Below are 8 point defects in crystals that contain oxygen with their maximum gap near the Fermi level and maximum atomic spin moment. I computed every value in VASP at the rSCAN level. I took the crystal structures as relaxed with r2SCAN and did not relax them again.

```
crystal   crystal structure                        defect  max. gap near the Fermi level (eV)  max. spin moment of an atom (μB)
TiVO3                   R3c                      12.5% Pb                                0.25                             2.346
MnWO4                  P2/c   W vacancy, cell of 23 atoms                                0.34                             3.765
WSnO4                 P2_13    Ga-doped, cell of 24 atoms                                1.55                             0.445
BiVO4                I4_1/a    Zr-doped, cell of 24 atoms                                1.70                             0.863
ZrO2               P4_2/nmc  Zr vacancy, cell of 23 atoms                                2.65                             0.681
BaWO4                I4_1/a    Cl-doped, cell of 24 atoms                                2.87                             0.767
Y2TaNbO8                 C2    Hf-doped, cell of 24 atoms                                3.28                             0.727
SiO2                   C2/c    Ag-doped, cell of 24 atoms                                4.53                             0.399
```

Crystals with a larger maximum atomic spin moment mostly have a smaller maximum gap near the Fermi level. This does not hold for Cl-doped BaWO4 and Ga-doped WSnO4: Cl-doped BaWO4 has the larger maximum atomic spin moment of the two, 0.767 μB against 0.445 μB, and still the larger maximum gap near the Fermi level, 2.87 eV against 1.55 eV. The maximum gap near the Fermi level is largest for Ag-doped SiO2, at 4.53 eV, and smallest for TiVO3 with 12.5% Pb, at 0.25 eV.